We calculated the density of states near the Fermi level and volume per atom of 15 crystals that contain lanthanum with TPSS in VASP 6.6.1. The table collects the results. Mean atomic masses are obtained from the formulas alone and are not results of the calculations.

```json
[
  {"crystal": "LaBi", "structure": "rock salt", "DOS within 0.2 eV of the Fermi level (states/eV per atom)": 0.1, "mean atomic mass (u)": 173.9, "volume per atom (Å³)": 36.498},
  {"crystal": "LaSb", "structure": "rock salt", "DOS within 0.2 eV of the Fermi level (states/eV per atom)": 0.1, "mean atomic mass (u)": 130.3, "volume per atom (Å³)": 34.848},
  {"crystal": "LaBi3", "structure": "Cu3Au type", "DOS within 0.2 eV of the Fermi level (states/eV per atom)": 0.6, "mean atomic mass (u)": 191.5, "volume per atom (Å³)": 31.096},
  {"crystal": "LaSe", "structure": "rock salt", "DOS within 0.2 eV of the Fermi level (states/eV per atom)": 0.6, "mean atomic mass (u)": 108.9, "volume per atom (Å³)": 28.294},
  {"crystal": "LaSn3", "structure": "Cu3Au type", "DOS within 0.2 eV of the Fermi level (states/eV per atom)": 0.6, "mean atomic mass (u)": 123.8, "volume per atom (Å³)": 27.240},
  {"crystal": "La3InN", "structure": "Pm-3m", "DOS within 0.2 eV of the Fermi level (states/eV per atom)": 0.5, "mean atomic mass (u)": 109.1, "volume per atom (Å³)": 26.760},
  {"crystal": "LaGe2", "structure": "I4_1/amd", "DOS within 0.2 eV of the Fermi level (states/eV per atom)": 0.4, "mean atomic mass (u)": 94.7, "volume per atom (Å³)": 24.055},
  {"crystal": "LaGa2", "structure": "P6/mmm", "DOS within 0.2 eV of the Fermi level (states/eV per atom)": 0.5, "mean atomic mass (u)": 92.8, "volume per atom (Å³)": 23.514},
  {"crystal": "LaGa2", "structure": "I4_1/amd", "DOS within 0.2 eV of the Fermi level (states/eV per atom)": 0.7, "mean atomic mass (u)": 92.8, "volume per atom (Å³)": 23.481},
  {"crystal": "LaAl2Ge2", "structure": "P-3m1", "DOS within 0.2 eV of the Fermi level (states/eV per atom)": 0.4, "mean atomic mass (u)": 67.6, "volume per atom (Å³)": 22.511},
  {"crystal": "LaSi2", "structure": "I4_1/amd", "DOS within 0.2 eV of the Fermi level (states/eV per atom)": 0.5, "mean atomic mass (u)": 65.0, "volume per atom (Å³)": 21.447},
  {"crystal": "LaO", "structure": "rock salt", "DOS within 0.2 eV of the Fermi level (states/eV per atom)": 0.5, "mean atomic mass (u)": 77.5, "volume per atom (Å³)": 16.948},
  {"crystal": "LaH2", "structure": "fluorite", "DOS within 0.2 eV of the Fermi level (states/eV per atom)": 0.3, "mean atomic mass (u)": 47.0, "volume per atom (Å³)": 14.871},
  {"crystal": "LaTaCd2N4", "structure": "I-4m2", "DOS within 0.2 eV of the Fermi level (states/eV per atom)": 0.1, "mean atomic mass (u)": 75.1, "volume per atom (Å³)": 14.354},
  {"crystal": "La2TiRuO6", "structure": "P4/mmm", "DOS within 0.2 eV of the Fermi level (states/eV per atom)": 0.3, "mean atomic mass (u)": 52.3, "volume per atom (Å³)": 12.381}
]
```

A larger volume per atom mostly goes with a higher mean atomic mass. One exception is LaAl2Ge2, whose volume per atom (22.511 Å³) is larger than that of LaO (16.948 Å³) while its mean atomic mass (67.6 u) is lower than that of LaO (77.5 u). LaSi2 is a further exception: its volume per atom is larger than that of LaTaCd2N4 (21.447 Å³ vs. 14.354 Å³), yet its mean atomic mass is lower than that of LaTaCd2N4 (65.0 u vs. 75.1 u).